Table: mean nearest-neighbour distance and shear modulus for crystals that contain osmium

All values below come from MACE-MPA-0 calculations in MACE 0.3.16 and give the mean nearest-neighbour distance and shear modulus of 8 crystals that contain osmium.

```
crystal	mean nearest-neighbour distance (Å)	shear modulus (GPa)
ZnOsO4 (P2/c)	1.9117	43
ZrOs (CsCl type)	2.8488	103
TiOsTe (half-Heusler)	2.6613	52
Os4GeSn3 (R3)	2.5385	76
OsTeSe (Pmn2_1)	2.5335	76
Ca2LiOsO6 (Fm-3m)	2.0701	38
MnCoNi5Os (Pmm2)	2.5153	103
Ca2MgOsO6 (Fm-3m)	2.1017	44
```

Across the table, mean nearest-neighbour distances and shear moduli mostly rise together. Exceptions exist, among them TiOsTe and MnCoNi5Os. The mean nearest-neighbour distance of TiOsTe is larger (2.6613 Å versus 2.5153 Å), while its shear modulus is lower (52 GPa versus 103 GPa). Splitting the table gives a mean shear modulus of 42 GPa for the 3 crystals that contain oxygen and 82 GPa for the rest.